This table holds maximum zone-centre phonon frequency without LO shift and bulk modulus of 6 crystals of space group P-43m, each computed with PBE+D3(BJ) using SIESTA.

```
crystal    max. phonon at Γ, no LO shift (cm⁻¹)  bulk modulus (GPa)
Na2Cd3Te4                                   231               31.19
Mg3Ag2Te4                                   271               41.80
Mg3Ag2Se4                                   298               48.65
Mg3Ag2S4                                    342               53.61
CaZn3O4                                     514              106.33
Zn3CdO4                                     534              154.72
```

Every crystal holds the same rank in maximum zone-centre phonon frequency without LO shift as in bulk modulus. The maximum zone-centre phonon frequency without LO shift drops steadily down the group: Mg3Ag2S4 342 cm⁻¹, Mg3Ag2Se4 298 cm⁻¹, Mg3Ag2Te4 271 cm⁻¹. Crystals that contain magnesium, 3 in all, show a mean maximum zone-centre phonon frequency without LO shift of 304 cm⁻¹. For the others the mean is 426 cm⁻¹.